For 8 crystals of the CsCl type, the formation energy, mean nearest-neighbour distance and maximum zone-centre phonon frequency without LO shift were calculated with PBEsol, using VASP, and the results are collected in the table.

| crystal | formation energy (eV/atom) | mean nearest-neighbour distance (Å) | max. phonon at Γ, no LO shift (cm⁻¹) |
|---|---|---|---|
| TiPt | -0.78 | 2.7192 | 150 |
| IrSi | -0.33 | 2.5810 | 192 |
| FeRu | 0.21 | 2.5238 | 197 |
| LaHg | -0.55 | 3.3272 | 80 |
| CuAu | -0.05 | 2.6409 | 188 |
| TiPd | -0.48 | 2.7111 | 175 |
| LuY | 0.13 | 3.3732 | 128 |
| ScNi | -0.50 | 2.7056 | 200 |

No crystal here exceeds LuY in mean nearest-neighbour distance, which reaches 3.3732 Å, and none falls below FeRu, which comes to 2.5238 Å. The maximum zone-centre phonon frequency without LO shift and the mean nearest-neighbour distance move mostly in opposite directions: a higher maximum zone-centre phonon frequency without LO shift usually goes with a smaller mean nearest-neighbour distance. The tendency does not hold for ScNi compared with IrSi. With 200 cm⁻¹ its maximum zone-centre phonon frequency without LO shift is higher than the 192 cm⁻¹ of IrSi, while its mean nearest-neighbour distance of 2.7056 Å is larger than 2.5810 Å.